# Band gaps of crystals that contain oxygen from calculation

Using CP2K, we computed the band gaps of 12 crystals that contain oxygen at the PBE level. The results are listed in the table. The crystal structures used in these calculations had been relaxed beforehand with PBEsol. The mean atomic mass is determined by the composition and is therefore not an outcome of the calculations.

```
crystal             band gap (eV)  mean atomic mass (u)
Ca4Al6O13 (I-43m)            4.08                    23
ZrTiSi2O8 (I-4m2)            2.55                    27
YScO3 (C2/m)                 3.85                    36
MgSnO3 (C2/m)                1.55                    38
ZnNiO2 (P-4m2)               0.00                    39
LaScNb2O8 (Cm)               2.89                    41
SrCaMo2O6 (P4/mmm)           0.00                    42
LaSc2RuO6 (R3)               0.00                    43
BaZrGe2O7 (Imma)             2.21                    44
GaInCdO4 (R3m)               0.71                    52
La2HfNiO6 (P4/mmm)           0.00                    61
IrSnO4 (I4_1md)              0.00                    62
```

A higher mean atomic mass is, for most of the crystals, accompanied by a smaller band gap. Comparing BaZrGe2O7 and ZnNiO2 shows a deviation from this behaviour, since BaZrGe2O7 combines a higher mean atomic mass (44 u against 39 u) with a band gap that is larger (2.21 eV against 0.00 eV). GaInCdO4 and SrCaMo2O6 provide another counterexample, since GaInCdO4 combines the higher mean atomic mass of the two (52 u vs. 42 u) with a band gap that is larger than that of SrCaMo2O6 (0.71 eV vs. 0.00 eV).